The table listed the maximum shift of a host atom and outward shift of the neighbours of 8 point defects in crystals that contain antimony, calculated with PET-OMat-S in UPET.

```json
[
  {"crystal": "AlSb", "crystal structure": "wurtzite", "defect": "Sb vacancy, +1% biaxial strain in the (0001) plane, cell of 35 atoms", "max. shift of a host atom (Å)": 0.58, "mean outward shift of neighbours (Å)": -0.25},
  {"crystal": "Al3Ga4Sb7", "crystal structure": "R3m", "defect": "Ga-on-Sb antisite (site 7 of 7), cell of 42 atoms", "max. shift of a host atom (Å)": 0.20, "mean outward shift of neighbours (Å)": -0.15},
  {"crystal": "Sb4Se5S", "crystal structure": "–", "defect": "S-on-Se antisite (site 1 of 3), sheet, cell of 20 atoms", "max. shift of a host atom (Å)": 0.09, "mean outward shift of neighbours (Å)": -0.05},
  {"crystal": "Ti2AlNi2Sb", "crystal structure": "R3m", "defect": "Ni-on-Ti antisite (site 2 of 2), cell of 24 atoms", "max. shift of a host atom (Å)": 0.05, "mean outward shift of neighbours (Å)": -0.01},
  {"crystal": "La2ZnNiSb4", "crystal structure": "P-4m2", "defect": "Zn-on-Sb antisite (site 2 of 3), cell of 32 atoms", "max. shift of a host atom (Å)": 0.10, "mean outward shift of neighbours (Å)": 0.00},
  {"crystal": "BiSbTe3", "crystal structure": "–", "defect": "Bi-on-Sb antisite, sheet, cell of 20 atoms", "max. shift of a host atom (Å)": 0.09, "mean outward shift of neighbours (Å)": 0.06},
  {"crystal": "Li5SbO5", "crystal structure": "C2/m", "defect": "Li vacancy (site 2 of 3), cell of 32 atoms", "max. shift of a host atom (Å)": 0.22, "mean outward shift of neighbours (Å)": 0.13},
  {"crystal": "ZnSnSb2", "crystal structure": "I-42d", "defect": "Sn-on-Zn antisite, cell of 32 atoms", "max. shift of a host atom (Å)": 0.20, "mean outward shift of neighbours (Å)": 0.20}
]
```

Of the crystals listed, the Sn-on-Zn antisite in ZnSnSb2 had the largest outward shift of the neighbours, 0.20 Å, and the Sb vacancy in AlSb had the smallest outward shift of the neighbours, -0.25 Å. The maximum shift of a host atom of a crystal here gave no useful indication of its outward shift of the neighbours. Taken separately, the 3 crystals that contain aluminium averaged -0.14 Å in outward shift of the neighbours, while the others averaged 0.07 Å.